For 12 crystals of four elements, the refractive indices at 589 nm with excitons were calculated with HSE06+BSE using VASP. The results are given in the table. Prior to these calculations, the crystal structures were relaxed with r2SCAN. Unlike the other columns, the mean atomic mass was derived from the formula.

```
crystal,mean atomic mass (u),"refractive index at 589 nm, with excitons"
Sc2SiSnO7 (Cm),31.7,1.99
CuCSN (R3m),30.4,2.41
Ba2LaSbO6 (Fm-3m),63.1,2.07
Mg3ZnGe2O8 (R-3m),29.4,1.86
Ba3ZrSn2O9 (P-3m1),59.0,2.16
Sc2GeSnO7 (Cm),35.7,2.04
YScIn2N4 (P2/m),52.4,3.04
Ba3TaNbO8 (R3m),62.6,1.98
SiGe3N4O2 (P1),33.4,2.05
Na2BeSnS4 (I-4),37.7,2.40
Y2CN2O2 (P-3m1),35.7,2.04
LaLuAl2O6 (P4/mmm),46.4,2.17
```

YScIn2N4 has the highest refractive index at 589 nm with excitons of all entries, 3.04, while Mg3ZnGe2O8 has the lowest refractive index at 589 nm with excitons, 1.86. In this set of crystals, the refractive index at 589 nm with excitons does not follow the mean atomic mass in any clear way. For the 9 crystals that contain oxygen, the mean refractive index at 589 nm with excitons is 2.04. For the remaining crystals it is 2.62.